### Results for crystals of four elements: degree of spin polarisation near the Fermi level, net spin moment per atom and density of states near the Fermi level

Below you find the degree of spin polarisation near the Fermi level, net spin moment per atom and density of states near the Fermi level for 9 crystals of four elements. The numbers are calculated values. We used vdW-DF-C09 in SIESTA. Before these calculations, the structures had been relaxed with PBEsol.

\begin{tabular}{lrrr}
\hline
crystal & degree of spin polarisation (\%) & net moment per atom (μB) & DOS within 0.2 eV of the Fermi level (states/eV per atom) \\
\hline
AlRuBi2O6 (R-3) & 81 & 0.099 & 0.44 \\
MnCoNiPd (P4mm) & 63 & 1.609 & 1.03 \\
FeCo3Ni3Pt (P-4m2) & 59 & 1.222 & 1.04 \\
ZrVSiC (R3m) & 0 & 0.075 & 0.69 \\
MnCoPdPt (P4mm) & 60 & 1.591 & 0.93 \\
NbCrSi3C5 (P3m1) & 19 & 0.138 & 0.34 \\
RbKMn2O3 (R-3m) & 14 & 1.112 & 0.54 \\
Sr2RuSnO6 (I4/m) & 98 & 0.197 & 0.49 \\
MgCdCo2O4 (R3m) & 76 & 0.726 & 0.62 \\
\hline
\end{tabular}

The highest density of states near the Fermi level belongs to FeCo3Ni3Pt (1.04 states/eV per atom). The lowest density of states near the Fermi level belongs to NbCrSi3C5 (0.34 states/eV per atom). Compare the density of states near the Fermi level with the net spin moment per atom. On the whole, a higher density of states near the Fermi level comes with a larger net spin moment per atom. ZrVSiC and Sr2RuSnO6 break the pattern. ZrVSiC has the higher density of states near the Fermi level, at 0.69 states/eV per atom against 0.49 states/eV per atom. Its net spin moment per atom, 0.075 μB, is smaller than the 0.197 μB of Sr2RuSnO6. The 4 crystals that contain cobalt have a mean density of states near the Fermi level of 0.91 states/eV per atom. For the others the mean is 0.50 states/eV per atom.